**Results on entropy at 298 K and maximum zone-centre phonon frequency without LO shift for crystals of space group P-43m**

Calculations with PBEsol in VASP have now been completed for 10 crystals of space group P-43m, and the table presents the resulting entropy at 298 K and maximum zone-centre phonon frequency without LO shift.

| crystal | entropy at 298 K (J/(K·mol of atoms)) | max. phonon at Γ, no LO shift (cm⁻¹) |
|---|---|---|
| AlIn3As4 | 36 | 326 |
| Al4AsN3 | 16 | 578 |
| Ga4Sb3As | 38 | 231 |
| Mg3ZnS4 | 27 | 342 |
| Mg3ZnTe4 | 39 | 272 |
| TaCu3Te4 | 40 | 225 |
| B4Sb3P | 18 | 667 |
| Mg3ZnSe4 | 34 | 305 |
| Ga3AlAs4 | 32 | 355 |
| Mg3ZnO4 | 17 | 531 |

Where the maximum zone-centre phonon frequency without LO shift is higher, the entropy at 298 K is usually lower. The comparison of AlIn3As4 with Mg3ZnSe4 runs against this tendency. Although the maximum zone-centre phonon frequency without LO shift of AlIn3As4 is higher, at 326 cm⁻¹ compared with 305 cm⁻¹, its entropy at 298 K of 36 J/(K·mol of atoms) is higher than the 34 J/(K·mol of atoms) of Mg3ZnSe4. Of the crystals in the table, TaCu3Te4 has the highest entropy at 298 K, at 40 J/(K·mol of atoms), and Al4AsN3 the lowest, at 16 J/(K·mol of atoms).